**Table of maximum gap near the Fermi level and maximum atomic spin moment: point defects in crystals that contain oxygen**

This table holds maximum gap near the Fermi level and maximum atomic spin moment of 9 point defects in crystals that contain oxygen, all worked out by calculation in GPAW with HSE06@PBE. Before these calculations, each structure was relaxed using PBE.

| crystal | crystal structure | defect | max. gap near the Fermi level (eV) | max. spin moment of an atom (μB) |
|---|---|---|---|---|
| ZrO2 | P2_1/c | Cl-doped, cell of 24 atoms | 4.547 | 0.195 |
| Zr3N2O3 | Cmc2_1 | 25% C | 2.173 | 0.216 |
| HfO2 | P4_2/nmc | 6.25% N, +1% biaxial strain in the (001) plane | 3.320 | 0.228 |
| Y2TaNbO8 | C2 | 6.25% N | 2.967 | 0.241 |
| LaYGeO5 | Pc | As-doped, cell of 32 atoms | 1.902 | 0.260 |
| SiO2 | P3_221 | N-doped, cell of 27 atoms | 3.592 | 0.284 |
| Ba2I2O | Ibam | 12.5% Se | 2.249 | 0.290 |
| ZrHfO4 | Pban | Hf vacancy, cell of 23 atoms | 3.133 | 0.415 |
| SnSiO4 | C222_1 | Si vacancy, cell of 23 atoms | 2.900 | 0.640 |

Of the crystals listed, Cl-doped ZrO2 has the largest maximum gap near the Fermi level (4.547 eV). The smallest belongs to As-doped LaYGeO5 (1.902 eV). The maximum gap near the Fermi level and the maximum atomic spin moment show no obvious connection here.